For 11 crystals that contain indium, the band gap and effective electron mass given below were calculated with r2SCAN using VASP. The structures used here had first been relaxed with LDA. The mean atomic mass was obtained from the chemical formula rather than from the calculations.

| crystal | structure | band gap (eV) | electron mass (mₑ) | mean atomic mass (u) |
|---|---|---|---|---|
| Al3InO6 | R3 | 4.6 | 0.397 | 29 |
| ScInSi2O7 | C2 | 4.5 | 0.542 | 30 |
| ScAl2InO6 | R3 | 4.3 | 0.454 | 31 |
| LaScAlInO6 | R3 | 3.6 | 0.473 | 42 |
| ScGa2InO6 | P-3m1 | 2.9 | 0.333 | 40 |
| ScGa2InO6 | P-6m2 | 2.6 | 0.402 | 40 |
| YScIn2N4 | P2/m | 2.4 | 0.466 | 52 |
| Sc2AlIn3N6 | P31m | 2.0 | 0.236 | 45 |
| GaIn2P3 | Cm | 1.3 | 0.113 | 65 |
| AlIn3B2N6 | P31m | 1.3 | 0.204 | 40 |
| GaInCd3GeO8 | Cm | 1.0 | 0.209 | 52 |

ScInSi2O7 has the largest effective electron mass in the table, 0.542 mₑ, and GaIn2P3 the smallest, 0.113 mₑ. Comparing any two crystals, the one with the larger band gap usually has the larger effective electron mass too.

For Al3InO6 and LaScAlInO6, the band gap is 4.6 eV and 3.6 eV, and the effective electron mass is 0.397 mₑ and 0.473 mₑ. Here the crystal with the larger band gap has the smaller effective electron mass, against the tendency. Of the crystals listed, 7 contain scandium. Their mean effective electron mass is 0.415 mₑ, compared with 0.231 mₑ for the others. Some of the crystals here exist only on paper. Calculations of this type do not decide whether they can be made.